**Computed values: shear modulus and lattice parameter a of crystals of space group P2_1/c that contain sulfur**

The table lists 10 crystals of space group P2_1/c that contain sulfur with their shear modulus and lattice parameter a. All values were calculated with PET-OMAD-S in UPET 0.3.1.

\begin{tabular}{lrr}
\hline
crystal & shear modulus (GPa) & a (Å) \\
\hline
PdSeS & 20 & 5.6594 \\
Ca2ZrSnS6 & 30 & 6.4986 \\
ZrS2 & 36 & 6.0288 \\
TaInSe2S2 & 40 & 6.2927 \\
HfS2 & 43 & 5.9672 \\
MgBeS4 & 50 & 5.7568 \\
Pt5S4 & 59 & 6.4230 \\
RuAsS & 101 & 5.8874 \\
OsAsS & 111 & 5.9232 \\
FeAsS & 111 & 5.6672 \\
\hline
\end{tabular}

Knowing the shear modulus of a crystal here does not help to guess its lattice parameter a. The largest lattice parameter a belongs to Ca2ZrSnS6, with 6.4986 Å. The smallest lattice parameter a belongs to PdSeS, with 5.6594 Å.